Calculations with PET-OMat-S in UPET 0.3.1 gave the surface energy and mean nearest-neighbour distance shown here. The set covers 15 films with (001) faces.

```
crystal,crystal structure,film,surface energy (J/m²),mean nearest-neighbour distance (Å)
AgCl(001),rock salt,16.9 Å,0.11,2.78
Sr(001),bcc,11.7 Å,0.29,4.11
GeTe(001),Pnma,6.4 Å,0.33,2.70
YP(001),rock salt,5.6 Å,0.71,2.78
MgO(001),rock salt,10.5 Å,0.89,2.12
AlAg(001),I4_1/amd,12.5 Å,0.93,2.87
Sc2AlAs3(001),Immm,17.2 Å,1.05,2.65
Ga4Ni3(001),C2/m,9.3 Å,1.07,2.40
ThPd(001),Pnma,5.8 Å,1.22,2.82
NiGe(001),Pnma,8.8 Å,1.24,2.37
ZrC(001),rock salt,4.7 Å,1.60,2.23
RuO2(001),rutile,6.2 Å,1.70,1.88
MnSi(001),P2_13,9.0 Å,2.07,2.34
Mg2ZnO3(001),Immm,4.5 Å,2.15,2.10
Ta2NbC3(001),Immm,14.3 Å,2.91,2.20
```

A higher surface energy usually goes with a smaller mean nearest-neighbour distance in this table. Compare ThPd(001) and MgO(001). ThPd(001) has the higher surface energy, 1.22 J/m² against 0.89 J/m². Its mean nearest-neighbour distance, 2.82 Å, is still larger than the 2.12 Å of MgO(001). Of all entries, Sr(001) shows the largest mean nearest-neighbour distance, 4.11 Å. At the other end is RuO2(001), with 1.88 Å.